## Table of electron affinity, ionisation energy and minimum direct gap for single layers

In this round I calculated electron affinity, ionisation energy and minimum direct gap for 7 single layers using GPAW 26.7.0 with PBE0@PBE, and I list the values here. The crystal structures used here had already been relaxed with PBE+D3(BJ) before I ran these calculations.

```
crystal    electron affinity (eV)  ionisation energy (eV)  minimum direct gap (eV)
As2Te3                        3.7                     5.3                    1.835
Sb2Te3                        3.5                     5.4                    1.848
Bi2Te3                        3.9                     6.0                    2.413
Ge2AsP                        3.2                     6.0                    2.898
Zr2HfSe6                      4.4                     6.3                    2.873
SiGeP2                        3.3                     6.4                    3.187
Na2SnH6O6                     1.4                     7.8                    6.406
```

Among these results, As2Te3 has the smallest minimum direct gap (1.835 eV) and Na2SnH6O6 the largest minimum direct gap (6.406 eV). On the whole, a larger minimum direct gap is mostly found in the crystals whose ionisation energy is higher. The trend fails for Zr2HfSe6 and Ge2AsP. Zr2HfSe6 leads in ionisation energy, 6.3 eV to 6.0 eV, and yet its minimum direct gap of 2.873 eV is smaller than the 2.898 eV of Ge2AsP. I split the table: the mean minimum direct gap is 2.032 eV for the 3 crystals that contain tellurium and 3.841 eV for the remaining ones.